Calculated values of ionisation energy, band gap and electron affinity across films that contain arsenic

The table lists the ionisation energy, band gap and electron affinity of 11 films that contain arsenic. We calculate all values with LDA in GPAW. Before computing these values, we optimize the structures with PBEsol.

```
crystal           crystal structure                     film  ionisation energy (eV)  band gap (eV)  electron affinity (eV)
Hg2AsI(11-20)                   R3m                    4.5 Å                     5.7          2.018                     3.7
In2SbAs(11-20)                  R3m                    4.4 Å                     5.1          1.188                     3.9
Ga4InAs2P3(010)                  Cm                    7.9 Å                     5.3          1.034                     4.3
As2Te2S(010)                     Cm                    3.9 Å                     5.6          1.186                     4.4
Ga2SbAs(110)                      –   9 Å, As at the surface                     4.9          0.539                     4.4
Al3SbAsP(010)                    Cm                    8.2 Å                     5.5          0.997                     4.5
InAs(110)                         –  11 Å, As at the surface                     5.1          0.540                     4.5
MgSiAs2(11-20)                    –  10 Å, As at the surface                     4.9          0.392                     4.5
Al3AsP2(11-20)                 P3m1                    7.8 Å                     5.8          1.183                     4.6
Be5Sn5As4P6(110)                  –  10 Å, As at the surface                     5.0          0.202                     4.8
Ga3AsP2(010)                     Cm                    5.8 Å                     5.5          0.297                     5.2
```

The band gap and the electron affinity run in opposite directions: where the band gap is larger, the electron affinity is usually smaller. The trend does not hold for Al3AsP2(11-20) and Ga2SbAs(110). Although the band gap of Al3AsP2(11-20) is larger (1.183 eV against 0.539 eV), its electron affinity is larger (4.6 eV against 4.4 eV). Of all entries, Hg2AsI(11-20) shows the largest band gap, at 2.018 eV, while Be5Sn5As4P6(110) shows the smallest band gap, at 0.202 eV.